**Ionisation energy and layer spacing for sheets that contain cadmium**

Below are the ionisation energy and layer spacing of 7 sheets that contain cadmium. These were computed, not measured. We used PBE+D3(BJ) as run in GPAW.

```
crystal                         form  ionisation energy (eV)  layer spacing (Å)
CdGeI6                      2 layers                   6.000             6.8535
CdI2     parallel, I over a deeper I                   6.253             6.8568
Cd2I3Cl                     2 layers                   6.293             6.7956
ZnCdCl4                     2 layers                   7.803             5.8864
MgCdCl4                     2 layers                   7.945             5.9001
CdCl2           parallel, Cl over Cl                   7.955             6.5455
CdF2           turned 180°, F over F                   8.769             5.0476
```

Layer spacing and ionisation energy tended to move in opposite directions. A larger layer spacing usually came with a lower ionisation energy. An exception appeared with CdCl2. Its layer spacing of 6.5455 Å exceeded the 5.8864 Å of ZnCdCl4. Its ionisation energy of 7.955 eV was nonetheless higher than that of ZnCdCl4, which was 7.803 eV. Among the crystals that contain iodine, 3 in all, the ionisation energy averaged 6.182 eV. The remaining crystals averaged 8.118 eV.